The table covers 8 crystals of space group P-62m that contain rhenium. Its columns give the formation energy and lattice parameter a, computed with PBEsol in VASP. Unlike the other values, the mean atomic mass is simply worked out from the formula.

| crystal | mean atomic mass (u) | formation energy (eV/atom) | a (Å) |
|---|---|---|---|
| Re3S3N2 | 85.35 | 0.5995 | 6.57 |
| Re3P2S3 | 89.59 | 0.0103 | 6.90 |
| Re3As2S3 | 100.58 | 0.1636 | 6.94 |
| NbReSi | 102.40 | −0.5565 | 6.82 |
| Re3Sb2S3 | 112.29 | 0.3207 | 7.10 |
| HfReSi | 130.93 | −0.8315 | 6.91 |
| Re3Bi2S3 | 134.10 | 0.5502 | 7.08 |
| Hf6Ga2Re | 155.18 | −0.3157 | 7.73 |

Compare the lattice parameter a with the mean atomic mass. In most cases the crystal whose lattice parameter a is larger also has the higher mean atomic mass. Compare Re3P2S3 and NbReSi. Re3P2S3 has the larger lattice parameter a, 6.90 Å against 6.82 Å. But its mean atomic mass, 89.59 u, is lower than the 102.40 u of NbReSi. Re3P2S3 and HfReSi have almost the same lattice parameter a: 6.90 Å and 6.91 Å. Their mean atomic mass differs clearly, 89.59 u against 130.93 u. The lattice parameter a ranges from 6.57 Å for Re3S3N2 to 7.73 Å for Hf6Ga2Re. In the series Re3P2S3 6.90 Å, Re3As2S3 6.94 Å, Re3Sb2S3 7.10 Å, Re3Bi2S3 7.08 Å, one element moves down a group. The lattice parameter a does not change in one direction, though.